**Results for phosphorus vacancies: maximum shift of a host atom, outward shift of the neighbours and defect formation energy**

Calculations with MACE-MPA-0 in MACE yield the maximum shift of a host atom, outward shift of the neighbours and defect formation energy of 9 phosphorus vacancies, which the table collects.

```
crystal	crystal structure	defect	max. shift of a host atom (Å)	mean outward shift of neighbours (Å)	defect formation energy (eV)
LaNi2P2	I4/mmm	P vacancy, cell of 24 atoms	0.382	0.3	2.318
In3AsP2	C222	P vacancy (site 1 of 3), cell of 23 atoms	0.402	-0.3	1.891
Ga4AsP3	Amm2	P vacancy (site 1 of 2), cell of 31 atoms	0.730	-0.4	2.601
Ga2AsP	P-4m2	P vacancy, cell of 31 atoms	0.406	-0.4	2.815
In4SbPN2	Cm	P vacancy, cell of 31 atoms	0.612	-0.3	0.345
AlIn2As2P	Imm2	P vacancy, cell of 29 atoms	0.592	-0.3	2.489
NbP	WC type	P vacancy, cell of 35 atoms	0.052	0.0	1.375
BP	zinc blende	P vacancy, cell of 31 atoms	0.256	0.3	2.814
Co3Ni3P4	Pmm2	P vacancy (next to 4 Co and 3 Ni), cell of 29 atoms	0.284	0.1	1.826
```

The outward shift of the neighbours and the maximum shift of a host atom mostly move in opposite directions: crystals with a larger outward shift of the neighbours usually show a smaller maximum shift of a host atom. The P vacancy in LaNi2P2 and the P vacancy in NbP go against this tendency: the P vacancy in LaNi2P2 has the larger outward shift of the neighbours of the two (0.3 Å against 0.0 Å), yet its maximum shift of a host atom, 0.382 Å, is larger than that of the P vacancy in NbP, 0.052 Å. The mean maximum shift of a host atom is 0.532 Å for the 4 crystals that contain arsenic and 0.317 Å for the others. The defect energies apply to neutral defects, with atoms exchanged with the pure elements.